For 6 boron-doped crystals that contain oxygen we compute the gap between filled and empty levels and maximum atomic spin moment with HSE06@PBE, using GPAW, and collect the results in the table below. The geometries rest on PBE, with which we relax each crystal before the calculations reported here.

```
crystal,crystal structure,defect,gap between filled and empty levels (eV),max. spin moment of an atom (μB)
SiO2,I-4,"B-doped, cell of 36 atoms",1.0,0.168
GeO2,P4_12_12,"B-doped, cell of 24 atoms",1.4,0.181
Li2Si2O5,Ccc2,"B-doped, cell of 36 atoms",1.9,0.333
Si3GeO8,P-4,"B-doped, cell of 24 atoms",2.0,0.270
ZrHfSi2O8,I-4m2,"B-doped, cell of 48 atoms",1.0,0.128
SiGeO4,P2_1,"B-doped, cell of 24 atoms",1.2,0.188
```

Crystals with a larger gap between filled and empty levels mostly have a larger maximum atomic spin moment as well. Compare B-doped GeO2 with B-doped SiGeO4. The gap between filled and empty levels of B-doped GeO2 is larger (1.4 eV against 1.2 eV), while its maximum atomic spin moment is smaller (0.181 μB against 0.188 μB).